### Computed density of states near the Fermi level, volume per atom and formation energy for crystals that contain rhenium

Listed below are 7 crystals that contain rhenium together with their density of states near the Fermi level, volume per atom and formation energy. These values were obtained from PBE+rVV10L calculations in VASP.

```
crystal    structure  DOS within 0.2 eV of the Fermi level (states/eV per atom)  volume per atom (Å³)  formation energy (eV/atom)
TaReMoP3         P-6                                                       0.36                  14.7                      -0.630
ReWTe2Se2       P3m1                                                       0.58                  22.8                      -0.092
ReWS4          P-6m2                                                       0.63                  18.1                      -0.601
Ta2Re3          R-3m                                                       0.64                  16.0                      -0.183
ReSeS          P-3m1                                                       0.69                  18.8                      -0.225
ReTeS         P6_3mc                                                       0.81                  20.8                      -0.058
Re2SeS3         P3m1                                                       0.83                  18.2                      -0.273
```

- Of the crystals in the table, ReWTe2Se2 has the largest volume per atom, at 22.8 Å³, and TaReMoP3 has the smallest, at 14.7 Å³.
- A tendency is apparent: where the volume per atom is larger, the formation energy is usually higher as well.
- The tendency is not followed by Re2SeS3 and Ta2Re3. Here Re2SeS3 has the larger volume per atom, 18.2 Å³ compared with 16.0 Å³, while its formation energy of -0.273 eV/atom is lower than the value of -0.183 eV/atom for Ta2Re3.